Computed band gap, effective electron mass and effective hole mass of crystals of space group R3m

Calculated with r2SCAN in VASP, the band gap, effective electron mass and effective hole mass of 11 crystals of space group R3m are collected in the table below. The crystal structures had been relaxed with PBEsol before these calculations. No calculation is involved in the mean atomic mass, which is taken from the formula. Calculations of this kind do not show whether all of these crystals can be made, and some of them exist only on paper.

| crystal | band gap (eV) | mean atomic mass (u) | electron mass (mₑ) | hole mass (mₑ) |
|---|---|---|---|---|
| LiCoSeO | 1.13 | 40.2 | 2.103 | 3.47 |
| ZnAlGaO4 | 2.49 | 32.3 | 0.296 | 1.31 |
| Sc2Zn2CdO6 | 1.88 | 39.0 | 0.377 | 1.16 |
| Ga5AsP4 | 1.61 | 54.7 | 0.313 | 0.23 |
| Mg3ScGaO6 | 3.30 | 25.8 | 0.514 | 1.30 |
| YSc2InN4 | 1.14 | 43.7 | 0.434 | 0.43 |
| MgSc2O4 | 3.39 | 25.5 | 0.802 | 1.04 |
| Zn3AlGaO6 | 1.86 | 35.3 | 0.261 | 1.19 |
| Ge4SnTe4S | 0.50 | 95.2 | 0.121 | 0.06 |
| Ga3BP4 | 0.98 | 43.0 | 0.243 | 0.24 |
| Sc2Al2InN5 | 1.68 | 32.9 | 0.627 | 0.82 |

As a rule, a higher mean atomic mass goes with a smaller band gap in this table, though not in every case. One exception is Sc2Zn2CdO6: its mean atomic mass is higher than that of Sc2Al2InN5 (39.0 u against 32.9 u), yet its band gap is larger (1.88 eV against 1.68 eV).

The largest band gap in the table belongs to MgSc2O4 (3.39 eV), the smallest to Ge4SnTe4S (0.50 eV). Of the crystals in the table, 6 contain oxygen. Their mean band gap is 2.34 eV, while the remaining ones average 1.18 eV.